Density and volume per atom in a set of crystals of space group P6/mmm that contain selenium

Here we look at 10 crystals of space group P6/mmm that contain selenium. Their density and volume per atom were calculated with PBE in VASP 6.6.1 and are given in the table.

| crystal | density (g/cm³) | volume per atom (Å³) |
|---|---|---|
| Se3S2 | 4.698 | 21.3 |
| PdPt2Se3 | 9.312 | 21.8 |
| TaBe3Se5 | 5.053 | 22.0 |
| Pt2SeS | 9.198 | 22.6 |
| Ga2SnSe | 6.111 | 22.9 |
| Sb5Se | 6.492 | 29.3 |
| ZnCdSe2 | 4.411 | 31.6 |
| Be3Te2Se | 3.006 | 33.3 |
| Mn2RuSe4 | 3.524 | 35.5 |
| Cs2BeSe2 | 3.701 | 38.8 |

The largest volume per atom belongs to Cs2BeSe2 (38.8 Å³). The smallest volume per atom belongs to Se3S2 (21.3 Å³). On the whole, the volume per atom goes down as the density goes up: where the density is higher, the volume per atom tends to be smaller. Not every pair fits. Pt2SeS has a density of 9.198 g/cm³ and Se3S2 one of 4.698 g/cm³, so the density of Pt2SeS is higher, but the volume per atom of Pt2SeS is larger: 22.6 Å³, compared with 21.3 Å³ for Se3S2. The comparison between Pt2SeS and Se3S2 is settled by atomic mass. With a mean of 125 u against 60 u, the atoms of Pt2SeS are heavy enough that, even with the larger volume per atom, its density ends up higher, since density is the mean atomic mass divided by the volume per atom.